Below are the maximum shift of a host atom and gap between filled and empty levels for 8 manganese vacancies in crystals that contain oxygen. All values were calculated with PBEsol using VASP.

\begin{tabular}{lrrrr}
\hline
crystal & crystal structure & defect & max. shift of a host atom (Å) & gap between filled and empty levels (eV) \\
\hline
MnO & R-3m & Mn vacancy, cell of 27 atoms & 0.3 & 0.000 \\
SrMnO3 & I4/mcm & Mn vacancy, cell of 39 atoms & 0.2 & 0.000 \\
MgMnO2 & C2/m & Mn vacancy, cell of 31 atoms & 0.3 & 0.140 \\
Mn2BiSbO6 & R3 & Mn vacancy (site 1 of 2), cell of 29 atoms & 0.7 & 0.000 \\
ZrMnO3 & R3c & Mn vacancy, cell of 39 atoms & 0.3 & 0.366 \\
TiMnO3 & R-3 & Mn vacancy, cell of 39 atoms & 0.2 & 0.000 \\
NaMnO2 & P-1 & Mn vacancy, cell of 23 atoms & 0.7 & 0.480 \\
MnH2O2 & – & Mn vacancy, sheet, cell of 34 atoms & 1.3 & 0.489 \\
\hline
\end{tabular}

A larger maximum shift of a host atom mostly goes with a larger gap between filled and empty levels in this table. Against this tendency, the Mn vacancy in Mn2BiSbO6 has a larger maximum shift of a host atom than the Mn vacancy in MgMnO2 (0.7 Å against 0.3 Å) and still a smaller gap between filled and empty levels (0.000 eV against 0.140 eV).